### Maximum gap near the Fermi level, distance to the site's neighbours and change in volume per atom in a set of antimony-doped crystals

The table below lists the maximum gap near the Fermi level, distance to the site's neighbours and change in volume per atom of 10 antimony-doped crystals, all calculated with PBE in Quantum ESPRESSO.

| crystal | crystal structure | defect | max. gap near the Fermi level (eV) | mean distance to neighbours (Å) | change in volume (%) |
|---|---|---|---|---|---|
| SrTe | rock salt | Sb-doped, cell of 32 atoms | 1.468 | 3.349 | 0.038 |
| HfTiSn2S8 | C2/m | Sb-doped, cell of 24 atoms | 0.418 | 2.532 | 8.317 |
| Pb6Te5Se | C2/m | Sb-doped, cell of 24 atoms | 0.544 | 3.180 | -0.887 |
| CdF2 | fluorite | Sb-doped, cell of 24 atoms | 2.544 | 2.334 | 3.514 |
| Si3GeO8 | Immm | Sb-doped, cell of 48 atoms | 2.266 | 2.051 | 3.054 |
| Si2GeN4 | P1 | Sb-doped, cell of 28 atoms | 1.922 | 2.067 | 2.833 |
| HfTiGe2O8 | Cmmm | Sb-doped, cell of 24 atoms | 1.236 | 2.044 | 3.760 |
| Sn5Se3S2 | C2/m | Sb-doped, cell of 30 atoms | 0.358 | 3.055 | 2.538 |
| HgCdSe2 | P-4m2 | Sb-doped, +0.5% biaxial strain in the (001) plane, cell of 32 atoms | 0.421 | 2.809 | 1.268 |
| Mg5ZnO6 | P2/m | Sb-doped, cell of 48 atoms | 2.317 | 2.301 | 4.371 |

The distance to the site's neighbours ranges from 2.044 Å for Sb-doped HfTiGe2O8 up to 3.349 Å for Sb-doped SrTe. In general, the distance to the site's neighbours goes down as the change in volume per atom goes up, although not in every case. Sb-doped HfTiSn2S8 and Sb-doped Si3GeO8 depart from this pattern. The change in volume per atom is larger for Sb-doped HfTiSn2S8 (8.317 %) than for Sb-doped Si3GeO8 (3.054 %), yet the distance to the site's neighbours of Sb-doped HfTiSn2S8, at 2.532 Å, is larger than the 2.051 Å found for Sb-doped Si3GeO8. The same thing happens with Sb-doped CdF2 and Sb-doped Si2GeN4. Even though Sb-doped CdF2 has the larger change in volume per atom, at 3.514 % versus 2.833 %, its distance to the site's neighbours is larger: 2.334 Å for Sb-doped CdF2 and 2.067 Å for Sb-doped Si2GeN4. We split the table into the 3 crystals that contain germanium and the others. The mean distance to the site's neighbours is 2.054 Å for the first group and 2.794 Å for the second.